Table of band gap and effective electron mass: crystals of space group C2

I used VASP with SCAN to calculate the band gap and effective electron mass of the 6 crystals of space group C2 in this table. The geometries come from an earlier relaxation with r2SCAN.

\begin{tabular}{lrr}
\hline
crystal & band gap (eV) & electron mass (mₑ) \\
\hline
AlGaCu2Te2Se2 & 0.7 & 0.1 \\
MgZn2CdSi2O8 & 3.1 & 0.4 \\
Si3GeO8 & 5.5 & 0.6 \\
Si3SnO8 & 4.2 & 0.7 \\
Li2TaNbO6 & 4.1 & 1.8 \\
HfWO5 & 2.7 & 2.3 \\
\hline
\end{tabular}

Si3GeO8 has the largest band gap in the table, 5.5 eV, and AlGaCu2Te2Se2 has the smallest band gap, 0.7 eV. I see no clear relation between effective electron mass and band gap in this table. Mean band gap: 4.3 eV for the 3 crystals that contain silicon, 2.5 eV for the others. Calculations of this kind leave open whether all these crystals can be made. Some of them exist only on paper.